### Formation energy, volume per atom and minimum optical phonon frequency in a set of crystals of space group P-4m2

This section reports calculated values of the formation energy, volume per atom and minimum optical phonon frequency for 8 crystals of space group P-4m2. All calculations were carried out in SIESTA at the PBE level.

```
crystal,formation energy (eV/atom),volume per atom (Å³),min. optical phonon at Γ (cm⁻¹)
MgScGaC2,0.50,15.102,-89.1
Hg2SeS,-0.33,28.965,17.4
CdPbAs2,0.04,31.150,37.3
AlSbAs2,0.01,28.857,50.0
Al2SbAs,-0.32,27.141,82.0
ScGaN2,-1.13,13.342,193.9
ScBN2,-0.92,9.854,198.0
GaAlN2,-1.05,11.272,246.4
```

The highest formation energy in the table belongs to MgScGaC2 (0.50 eV/atom), whereas the lowest formation energy is found for ScGaN2 (-1.13 eV/atom). In general, the formation energy is lower where the minimum optical phonon frequency is higher.

Against this tendency, AlSbAs2 has a higher minimum optical phonon frequency than Hg2SeS (50.0 cm⁻¹ and 17.4 cm⁻¹) but a higher formation energy (0.01 eV/atom and -0.33 eV/atom). For the rest of the table the mean formation energy is -0.02 eV/atom, whereas for the 3 crystals that contain nitrogen it is -1.03 eV/atom. Negative entries in the phonon frequency table represent imaginary frequencies. Their presence shows that the structure, as given, is not stable.